The net spin moments per atom of 10 crystals of space group Cmcm are listed below. They were computed with VASP 6.6.1, using r2SCAN. All structures had first been relaxed with PBE+U. The mean atomic mass in the table was not calculated. It is taken from the formula.

| crystal | net moment per atom (μB) | mean atomic mass (u) |
|---|---|---|
| VCrAgO4 | 0.571 | 39 |
| ZrMnInF7 | 0.500 | 39 |
| Rb3CrNiO4 | 0.333 | 48 |
| KHfNiF7 | 0.200 | 41 |
| RbKNiF5 | 0.125 | 35 |
| MgV2O5 | 0.000 | 26 |
| NaLi2VF8 | 0.000 | 20 |
| AlNi2AsO6 | 0.000 | 32 |
| VCuGeO4 | 0.000 | 36 |
| InNiF5 | 0.000 | 38 |

The table shows a link between the two properties. A larger net spin moment per atom mostly comes with a higher mean atomic mass. The tendency fails for VCrAgO4 and Rb3CrNiO4. Of the two, VCrAgO4 has the larger net spin moment per atom, with 0.571 μB against 0.333 μB. But the mean atomic mass of VCrAgO4 is lower: 39 u against 48 u.

These calculations do not show whether all of these crystals can be made. Some exist only on paper.